For 11 point defects in crystals that contain indium I computed the change in volume per atom, distance to the site's neighbours and substitution energy with PBE in VASP 6.6.1. The table gives the results.

| crystal | crystal structure | defect | change in volume (%) | mean distance to neighbours (Å) | substitution energy (eV) |
|---|---|---|---|---|---|
| InN | rock salt | Zr-doped, cell of 32 atoms | 0.9 | 2.29 | −3.74 |
| GaInN2 | P3m1 | O-doped, cell of 36 atoms | 0.5 | 2.16 | −2.39 |
| In2O3 | R-3c | Si-doped, cell of 30 atoms | −2.6 | 1.89 | −1.24 |
| InAs | zinc blende | Se-doped, cell of 32 atoms | 1.3 | 2.80 | −0.11 |
| GaIn2Te3 | P-3m1 | Sn-doped, cell of 24 atoms | 1.8 | 3.13 | −0.03 |
| In3Pd2 | P-3m1 | Zn-doped, cell of 30 atoms | −1.0 | 2.99 | 0.20 |
| GaInAsP | Pm | Sb-doped, cell of 24 atoms | 2.1 | 2.73 | 0.47 |
| GaIn3N4 | P-43m | Mg-doped, cell of 32 atoms | 0.8 | 2.11 | 0.56 |
| AlInS3 | R3c | Ge-doped, cell of 30 atoms | −0.7 | 2.57 | 1.24 |
| Al3InAs2P2 | Pm | Sn-doped, +2.4% biaxial strain in the (001) plane, cell of 32 atoms | 0.8 | 2.69 | 2.01 |
| Sc4InN5 | I4/m | Al-doped, cell of 30 atoms | −1.5 | 2.18 | 2.18 |

Across these crystals, the substitution energy shows no clear dependence on the change in volume per atom.

All defects are neutral. Their energies are for atoms exchanged with the pure elements.